This data set lists the maximum shift of a host atom and outward shift of the neighbours of 10 point defects in crystals that contain vanadium, all calculated with PBE+D3(BJ) in GPAW.

| crystal | crystal structure | defect | max. shift of a host atom (Å) | mean outward shift of neighbours (Å) |
|---|---|---|---|---|
| VMoSe2S2 | P-6m2 | Mo-on-V antisite, cell of 24 atoms | 0.041 | 0.04 |
| V2WMoS8 | Pmm2 | W-on-V antisite (site 1 of 2), cell of 24 atoms | 0.048 | 0.04 |
| VMoS4 | P-6m2 | S-on-Mo antisite, cell of 24 atoms | 0.054 | 0.03 |
| VWMo2S8 | Pmm2 | S-on-Mo antisite (site 2 of 2), cell of 24 atoms | 0.092 | 0.05 |
| VMoTe3S | P3m1 | Mo vacancy, cell of 23 atoms | 0.107 | -0.10 |
| VSe2 | CdI2 type | Se vacancy, cell of 23 atoms | 0.380 | 0.33 |
| VWS4 | P-6m2 | S vacancy (next to 3 V), cell of 23 atoms | 0.516 | 0.19 |
| TaVW2Se8 | Pmm2 | Se vacancy (site 1 of 4), cell of 23 atoms | 0.546 | 0.23 |
| TaVSe4 | P-6m2 | Se vacancy (next to 3 V), −0.8% biaxial strain in the (0001) plane, cell of 23 atoms | 0.665 | 0.26 |
| NbVSe4 | P-6m2 | Se vacancy (next to 3 V), cell of 23 atoms | 0.696 | 0.27 |

The maximum shifts of a host atom and outward shifts of the neighbours in the table broadly rise together, so that a crystal with a larger maximum shift of a host atom usually also has a larger outward shift of the neighbours. One departure from this trend is the Mo vacancy in VMoTe3S: its maximum shift of a host atom of 0.107 Å is larger than that of the Mo-on-V antisite in VMoSe2S2 (0.041 Å), yet its outward shift of the neighbours, -0.10 Å, is smaller than the 0.04 Å of the Mo-on-V antisite in VMoSe2S2. Of all entries, the Se vacancy in NbVSe4 has the largest maximum shift of a host atom, at 0.696 Å, while the Mo-on-V antisite in VMoSe2S2 has the smallest maximum shift of a host atom, at 0.041 Å. The mean maximum shift of a host atom is 0.068 Å among the 5 crystals that contain molybdenum and 0.561 Å among the rest.